## A comparison of change in volume per atom, substitution energy and density of states near the Fermi level among point defects in crystals that contain iridium

Here we give the change in volume per atom, substitution energy and density of states near the Fermi level for 15 point defects in crystals that contain iridium. These are calculated values, obtained with r2SCAN in the unnamed code.

| crystal | crystal structure | defect | change in volume (%) | substitution energy (eV) | DOS within 0.4 eV of the Fermi level (states/eV per atom) |
|---|---|---|---|---|---|
| FeIr4 | I4/m | Zn-doped, cell of 30 atoms | 0.25 | 0.1 | 0.8 |
| Nb3Ir | Pm-3n | Au-doped, cell of 32 atoms | 0.48 | 1.5 | 0.7 |
| LaGa2PtIr | Cmme | Cu-doped, cell of 30 atoms | -0.64 | 1.7 | 0.5 |
| Ti2Al2Cu2PtIr | P-4m2 | Si-doped, cell of 32 atoms | -0.44 | 0.6 | 0.5 |
| Ti3In3Ir2 | P-62m | Mo-doped, cell of 24 atoms | -0.36 | 1.8 | 0.5 |
| Sc4Ir7Si6 | Im-3m | Hf-doped, cell of 34 atoms | 0.02 | 0.2 | 0.4 |
| IrSn2 | fluorite | Pt-doped, cell of 24 atoms | 0.60 | -0.7 | 0.4 |
| BaGa6Ir | P4/mmm | K-doped, cell of 32 atoms | -0.42 | 1.7 | 0.4 |
| Ir5Sn7 | I4mm | Ga-doped, cell of 36 atoms | -0.80 | 0.0 | 0.4 |
| Zr2PtIr3Si4 | P-4m2 | Hf-doped, cell of 30 atoms | -0.19 | 0.5 | 0.3 |
| Al3Ir | P6_3/mmc | Mo-doped, cell of 48 atoms | 0.44 | 0.1 | 0.3 |
| Al2Ir | P4/mmm | Ni-doped, cell of 24 atoms | -1.13 | 1.1 | 0.3 |
| Ni2PtIrSi4 | Pm | Ag-doped, cell of 32 atoms | 2.00 | 2.1 | 0.3 |
| IrWO5 | Amm2 | Ta-doped, cell of 28 atoms | 0.68 | -2.6 | 0.2 |
| IrGe4 | P3_121 | Ru-doped, cell of 30 atoms | -0.02 | 0.4 | 0.2 |

Of all the crystals in the table, Ag-doped Ni2PtIrSi4 has the highest substitution energy (2.1 eV) and Ta-doped IrWO5 has the lowest substitution energy (-2.6 eV). Across the table, the density of states near the Fermi level does not follow the substitution energy in any obvious way.